**Reading a table of crystals of space group Fm-3m: maximum zone-centre phonon frequency without LO shift, minimum optical phonon frequency and lattice parameter a**

For this exercise we take 17 crystals of space group Fm-3m and tabulate their maximum zone-centre phonon frequency without LO shift, minimum optical phonon frequency and lattice parameter a. Every value was calculated with HSE06, using the unnamed code.

```
crystal,"max. phonon at Γ, no LO shift (cm⁻¹)",min. optical phonon at Γ (cm⁻¹),a (Å)
VMo3,293.18,227.64,6.182
NbMo3,259.50,224.13,6.332
WMo3,238.09,172.47,6.285
TiCu3,267.13,147.62,5.911
Ta3W,180.54,145.85,6.527
TaNb3,205.87,142.03,6.589
Ni6Cu2C,652.33,127.12,7.189
Ba2HfTaO6,778.62,110.51,8.254
Ba2ZrTaO6,765.63,108.47,8.274
Rh7Sn,258.77,108.34,7.681
GaCu7,233.15,100.74,7.326
Cu7Ge,231.14,94.66,7.331
In2Ni6C,612.66,93.22,7.522
Mg2Sc6C,487.17,42.79,9.238
Au7Sn,138.19,35.01,8.352
Ba2TaBiO6,820.56,-130.18,8.592
Ba2LaTaO6,835.07,-142.08,8.681
```

Looking down the minimum optical phonon frequency column, the values run from −142.08 cm⁻¹ for Ba2LaTaO6 up to 227.64 cm⁻¹ for VMo3. The lattice parameter a and the minimum optical phonon frequency broadly move in opposite directions: the crystals with a larger lattice parameter a are, for the most part, those with a lower minimum optical phonon frequency. Compare Ba2HfTaO6 with GaCu7. The lattice parameter a of Ba2HfTaO6 is larger (8.254 Å against 7.326 Å), while its minimum optical phonon frequency is higher (110.51 cm⁻¹ against 100.74 cm⁻¹). Splitting the table, the mean minimum optical phonon frequency is −13.32 cm⁻¹ for the 4 crystals that contain barium and 127.82 cm⁻¹ for the remaining ones. In the table, a negative phonon frequency stands for an imaginary one. An imaginary frequency tells us that the structure is not stable in this form. These calculations say nothing about whether each crystal can be made, and a number of them exist only on paper.